## Table of elastic constant C11, elastic constant C13, band gap and elastic constant C33 for crystals that contain lanthanum

This table contains calculated values of the elastic constant C11, elastic constant C13, band gap and elastic constant C33 for 6 crystals that contain lanthanum. The calculations were made with LDA in CP2K.

\begin{tabular}{lrrrrr}
\hline
crystal & structure & C11 (GPa) & C13 (GPa) & band gap (eV) & C33 (GPa) \\
\hline
La2Se3 & R-3m & 73.72 & 14.82 & 1.750 & 30 \\
CsLaTe2 & R-3m & 53.13 & 21.91 & 1.327 & 52 \\
LaYS3 & P3m1 & 110.56 & 61.20 & 1.877 & 71 \\
LaSc2S4I & P4/mmm & 94.87 & 37.83 & 0.428 & 77 \\
LaAlGa & P-6m2 & 164.65 & 42.24 & 0.000 & 98 \\
La2SnPbO6 & R-3 & 217.28 & 44.13 & 2.067 & 123 \\
\hline
\end{tabular}

Among the crystals listed, the elastic constant C13 is highest for LaYS3 at 61.20 GPa and lowest for La2Se3 at 14.82 GPa. Where the elastic constant C13 is higher, the elastic constant C11 is usually higher too. An exception is CsLaTe2: its elastic constant C13 is higher than that of La2Se3 (21.91 GPa against 14.82 GPa), yet its elastic constant C11 is lower (53.13 GPa against 73.72 GPa). With LDA, band gaps are usually obtained smaller than those measured.